Listed here are the mean nearest-neighbour distance and minimum direct gap of 18 crystals that contain oxygen, each value calculated with PBEsol in GPAW 26.7.0.

| crystal | structure | mean nearest-neighbour distance (Å) | minimum direct gap (eV) |
|---|---|---|---|
| Mg2ZnO3 | I4/mmm | 2.107 | 3.345 |
| RbAuO2 | Cmcm | 2.216 | 1.825 |
| MgO2 | Pa-3 | 1.683 | 4.097 |
| TaAlO4 | C2/m | 1.871 | 4.399 |
| KHf2BiO6 | Pmm2 | 2.144 | 3.416 |
| Hf2SiSnO8 | Imm2 | 1.915 | 2.484 |
| BaZrHfSnO6 | I-4 | 2.203 | 2.647 |
| BiPO4 | Cmcm | 1.695 | 3.969 |
| HfTi2GeO8 | Pmmm | 1.951 | 1.270 |
| HfGe2SnO8 | I-4 | 1.849 | 2.436 |
| Sr2CaO3 | P-3m1 | 2.494 | 3.454 |
| AlAgO2 | R-3m | 1.967 | 2.773 |
| MgZnO2 | R-3m | 2.112 | 2.903 |
| Ba2SrSeO6 | Fm-3m | 2.102 | 2.659 |
| HfSnO4 | P2_1/c | 2.065 | 2.592 |
| CdO2 | Pa-3 | 1.753 | 1.309 |
| ScTaSn2O6 | P4/mmm | 2.128 | 1.510 |
| ZrO2 | I4_1/amd | 2.061 | 4.108 |

Knowing the minimum direct gap of a crystal in this table tells little about its mean nearest-neighbour distance.